**Calculated lattice parameter b and mean nearest-neighbour distance of crystals of space group Pm that contain oxygen**

Here are the calculated lattice parameter b and mean nearest-neighbour distance of 8 crystals of space group Pm that contain oxygen. Method: PET-MAD-S 1.6+D3(BJ), run in UPET. The column with mean atomic mass needs no calculation. The formula fixes it.

| crystal | b (Å) | mean nearest-neighbour distance (Å) | mean atomic mass (u) |
|---|---|---|---|
| CdHg3O4 | 5.209 | 2.06 | 97.3 |
| SnPb3O4 | 4.589 | 2.19 | 100.5 |
| K2TaNbO6 | 3.967 | 2.08 | 44.8 |
| CdSnO2 | 3.913 | 2.13 | 65.8 |
| Ta3NbO10 | 3.825 | 1.89 | 56.8 |
| TaSbO5 | 3.819 | 1.92 | 54.7 |
| HfMoO5 | 3.754 | 1.88 | 50.6 |
| Mg3Zn2CdO6 | 3.262 | 1.98 | 34.3 |

Crystals with a higher mean atomic mass mostly have a larger lattice parameter b as well. Ta3NbO10 is an exception. Its mean atomic mass is higher than that of K2TaNbO6 (56.8 u against 44.8 u), but its lattice parameter b is smaller (3.825 Å against 3.967 Å).